The maximum gap near the Fermi level, change in volume per atom and distance to the site's neighbours given below for 13 point defects in crystals that contain silicon come from calculations with PBE in GPAW.

| crystal | crystal structure | defect | max. gap near the Fermi level (eV) | change in volume (%) | mean distance to neighbours (Å) |
|---|---|---|---|---|---|
| Si | diamond | C-doped, cell of 54 atoms | 0.3 | -2.2 | 2.045 |
| Si2Ge | C2/m | Al-doped, cell of 24 atoms | 0.3 | 0.5 | 2.444 |
| SiGe | Cm | P-doped, cell of 36 atoms | 0.4 | -0.8 | 2.424 |
| Si3Ge2 | R-3m | P-doped, cell of 30 atoms | 0.5 | -0.6 | 2.417 |
| BaAlSiH | P3m1 | 11.1% P, +0.5% biaxial strain in the (0001) plane | 0.7 | -0.2 | 2.542 |
| SiGeSe2S2 | C2 | Br-doped, cell of 36 atoms | 0.7 | 2.4 | 2.631 |
| SiC | I-4m2 | 25% B, +0.5% biaxial strain in the (001) plane | 0.9 | 4.4 | 1.975 |
| HfSi3O8 | P2/m | 6.25% N | 1.1 | 0.6 | 1.984 |
| SiSnC2 | R3m | Pb-doped, cell of 28 atoms | 1.2 | 3.6 | 2.298 |
| TiSiO4 | Cmmm | 6.25% F | 1.4 | 0.8 | 2.085 |
| Si2GeN4 | I-42d | 25% In | 1.7 | 10.4 | 2.042 |
| SiC7 | P-42m | As-doped, −1% biaxial strain in the (001) plane, cell of 32 atoms | 2.4 | 0.8 | 1.808 |
| SiO2 | C2 | B-doped, cell of 24 atoms | 5.5 | -7.7 | 1.472 |

As a rule, though not in every case, the crystals with a larger distance to the site's neighbours are those with a smaller maximum gap near the Fermi level. BaAlSiH with 11.1% P and C-doped Si run against this tendency. Although the distance to the site's neighbours of BaAlSiH with 11.1% P is larger, 2.542 Å as against 2.045 Å, its maximum gap near the Fermi level (0.7 eV) is larger than that of C-doped Si (0.3 eV). Taken as a group, the 3 crystals that contain oxygen average 2.7 eV in maximum gap near the Fermi level, against 0.9 eV for all other entries.